**Crystals with the zinc-blende structure: volume per atom and minimum direct gap**

The following table collects calculated volume per atom and minimum direct gap for 13 crystals with the zinc-blende structure. We obtain them with r2SCAN in GPAW 26.7.0. Unlike the other columns, the mean atomic mass comes from the formula alone, not from the calculations.

```
crystal  volume per atom (Å³)  mean atomic mass (u)  minimum direct gap (eV)
RuGe                    20.08                  86.8                      0.3
GeC                     11.96                  42.3                      3.8
BSb                     17.94                  66.3                      3.0
RuSi                    18.45                  64.6                      0.4
TlBr                    51.06                 142.1                      3.3
MgSe                    26.30                  51.6                      3.3
TlI                     61.15                 165.6                      3.1
GaN                     11.70                  41.9                      2.1
TiGe                    24.61                  60.2                      0.5
LiBr                    25.30                  43.4                      5.6
CuI                     27.73                  95.2                      1.6
YSb                     41.51                 105.3                      1.7
AlN                     10.49                  20.5                      4.9
```

The mean atomic mass and the volume per atom tend to rise together: a higher mean atomic mass usually comes with a larger volume per atom. BSb runs against this tendency: its mean atomic mass is higher than that of LiBr (66.3 u against 43.4 u), yet its volume per atom is smaller (17.94 Å³ against 25.30 Å³). The volume per atom ranges from 10.49 Å³ for AlN to 61.15 Å³ for TlI.